Calculated density of states near the Fermi level and distance to the site's neighbours of point defects in crystals that contain zirconium

For 8 point defects in crystals that contain zirconium, the density of states near the Fermi level and distance to the site's neighbours were calculated with PBE using CP2K. The results are collected in the following table.

```
crystal    crystal structure                     defect  DOS within 0.4 eV of the Fermi level (states/eV per atom)  mean distance to neighbours (Å)
ZrHfAl4C5                R3m                    6.67% N                                                      0.095                           2.0543
ZrHf5N6                P-6m2                    6.67% W                                                      0.257                           2.2229
ZrHfN2                 P-6m2                    5.56% C                                                      0.262                           2.2745
ZrN                NiAs type                     25% Hf                                                      0.285                           2.2682
ZrNb2C3                P-3m1                    8.33% O                                                      0.292                           2.3834
Zr2SeC                  R-3m  W-doped, cell of 28 atoms                                                      0.349                           2.1416
ZrTiN2                  R-3m                     25% Pb                                                      0.412                           2.4322
Zr3Hf2Pb               P-6m2                   16.7% Ti                                                      0.961                           3.1407
```

- A larger distance to the site's neighbours mostly goes together with a higher density of states near the Fermi level in this table.
- The tendency does not hold for ZrHfN2 with 5.56% C and W-doped Zr2SeC: with 2.2745 Å the distance to the site's neighbours of ZrHfN2 with 5.56% C is larger than the 2.1416 Å of W-doped Zr2SeC, while the density of states near the Fermi level of ZrHfN2 with 5.56% C, 0.262 states/eV per atom, is lower than that of W-doped Zr2SeC, 0.349 states/eV per atom.
- The density of states near the Fermi level ranges from 0.095 states/eV per atom for ZrHfAl4C5 with 6.67% N to 0.961 states/eV per atom for Zr3Hf2Pb with 16.7% Ti.